The table lists the calculated change in volume per atom and distance to the site's neighbours of 13 point defects in crystals that contain antimony, obtained with PET-OMat-S in UPET.

\begin{tabular}{lrrrr}
\hline
crystal & crystal structure & defect & change in volume (\%) & mean distance to neighbours (Å) \\
\hline
Sb2O5 & C2/c & Ti-doped, cell of 28 atoms & -0.19 & 2.02 \\
GaSb & zinc blende & Pb-doped, cell of 32 atoms & 2.43 & 2.94 \\
In6Sb5As & P-4m2 & Cd-doped, cell of 24 atoms & -0.38 & 2.84 \\
K2TaSbO6 & P4/mmm & 8.33\% N & 1.19 & 2.04 \\
InSb & Cmcm & 16.7\% Ga & -3.01 & 3.21 \\
LiZnSb & P4/nmm & 25\% Ge, +0.5\% biaxial strain in the (100) plane & -4.16 & 2.81 \\
Ga3In2Sb4As & Cm & 25\% Ge & -0.94 & 2.67 \\
Al4Sb3As & I-42m & 6.25\% Pb & 2.10 & 2.91 \\
Sb & C2/m & 6.25\% Ge, +0.75\% biaxial strain in the (11-20) plane & -1.36 & 3.08 \\
Mg3SbAs & Pmm2 & Li-doped, cell of 30 atoms & -1.16 & 3.02 \\
AlIn2Sb3 & Cm & 25\% Ti & -2.33 & 2.75 \\
SrEuMg4Sb4 & P2/m & 25\% Ge & -3.85 & 2.76 \\
MgAgSb & P4/nmm & Bi-doped, cell of 24 atoms & 0.68 & 3.11 \\
\hline
\end{tabular}

No consistent connection between change in volume per atom and distance to the site's neighbours appears in the table. The change in volume per atom ranges from -4.16 % for LiZnSb with 25% Ge to 2.43 % for Pb-doped GaSb.